**Outward shift of the neighbours and maximum shift of a host atom of point defects in crystals that contain antimony**

For 6 point defects in crystals that contain antimony, the table gives the outward shift of the neighbours and maximum shift of a host atom as obtained from WC calculations carried out with SIESTA.

| crystal | crystal structure | defect | mean outward shift of neighbours (Å) | max. shift of a host atom (Å) |
|---|---|---|---|---|
| Bi3Sb5 | R3m | Sb-on-Bi antisite, cell of 32 atoms | −0.07 | 0.07 |
| Li3Sb | P6_3/mmc | Li-on-Sb antisite, cell of 24 atoms | 0.06 | 0.13 |
| BiSb3Te3S3 | – | S vacancy (next to 2 Bi and 1 Sb), sheet, cell of 19 atoms | −0.08 | 0.21 |
| Sb2Se3 | – | Se vacancy (site 2 of 3), sheet, cell of 29 atoms | −0.12 | 0.24 |
| In4SbAs2P | R3m | P vacancy, cell of 31 atoms | −0.30 | 0.88 |
| Sr2SbCl | P3m1 | Sr vacancy (6-fold site), cell of 35 atoms | 0.57 | 1.23 |

The outward shift of the neighbours does not follow the maximum shift of a host atom in any recognisable way here. The maximum shift of a host atom ranges from 0.07 Å for the Sb-on-Bi antisite in Bi3Sb5 to 1.23 Å for the Sr vacancy in Sr2SbCl.